## Crystals of space group P4/m that contain iodine: effective hole mass, lattice parameter c and density

For 6 crystals of space group P4/m that contain iodine, the effective hole mass, lattice parameter c and density were calculated at the PBE level using GPAW. The results are collected in the following table.

```
crystal	hole mass (mₑ)	c (Å)	density (g/cm³)
Cs2SnPbI6	0.2	6.45	4.505
Cs2CdSnI6	0.3	6.35	4.526
Cs2GePbI6	0.2	6.34	4.605
Rb2CdSnI6	0.3	6.33	4.332
Cs2GeSnI6	0.1	6.25	4.383
KNa2SbI6	1.1	6.17	3.397
```

A higher density mostly goes with a larger lattice parameter c in this table. The trend does not hold for every pair. Cs2GePbI6 has the higher density (4.605 g/cm³ against 4.505 g/cm³), yet its lattice parameter c is smaller than that of Cs2SnPbI6 (6.34 Å against 6.45 Å). The largest lattice parameter c in the table belongs to Cs2SnPbI6, with 6.45 Å. The smallest belongs to KNa2SbI6, with 6.17 Å.